# Crystals that contain lithium compared by density, minimum direct gap and width of the top valence band

We take 10 crystals that contain lithium and compare their density, minimum direct gap and width of the top valence band, calculated with r2SCAN using the unnamed code.

```json
[
  {"crystal": "LiH", "structure": "rock salt", "density (g/cm³)": 0.8, "minimum direct gap (eV)": 3.63, "top valence band width (eV)": 5.5},
  {"crystal": "Li2O", "structure": "antifluorite", "density (g/cm³)": 2.1, "minimum direct gap (eV)": 6.20, "top valence band width (eV)": 1.5},
  {"crystal": "LiAlH4", "structure": "I4_1/a", "density (g/cm³)": 1.2, "minimum direct gap (eV)": 4.56, "top valence band width (eV)": 1.4},
  {"crystal": "LiNbSe2", "structure": "P6_3/mmc", "density (g/cm³)": 5.9, "minimum direct gap (eV)": 1.42, "top valence band width (eV)": 1.4},
  {"crystal": "LiI", "structure": "rock salt", "density (g/cm³)": 4.1, "minimum direct gap (eV)": 5.13, "top valence band width (eV)": 1.3},
  {"crystal": "LiCl", "structure": "rock salt", "density (g/cm³)": 2.1, "minimum direct gap (eV)": 7.29, "top valence band width (eV)": 1.1},
  {"crystal": "Li3N", "structure": "P6/mmm", "density (g/cm³)": 1.3, "minimum direct gap (eV)": 1.69, "top valence band width (eV)": 1.1},
  {"crystal": "LiF", "structure": "rock salt", "density (g/cm³)": 2.7, "minimum direct gap (eV)": 10.33, "top valence band width (eV)": 1.0},
  {"crystal": "CsLiBr2", "structure": "P4/nmm", "density (g/cm³)": 3.7, "minimum direct gap (eV)": 5.25, "top valence band width (eV)": 0.6},
  {"crystal": "Li2S", "structure": "Pn-3m", "density (g/cm³)": 1.1, "minimum direct gap (eV)": 3.63, "top valence band width (eV)": 0.4}
]
```

Looking at width of the top valence band, the range runs from 0.4 eV for Li2S up to 5.5 eV for LiH. Sorting by minimum direct gap does not put the width of the top valence band in any recognisable order.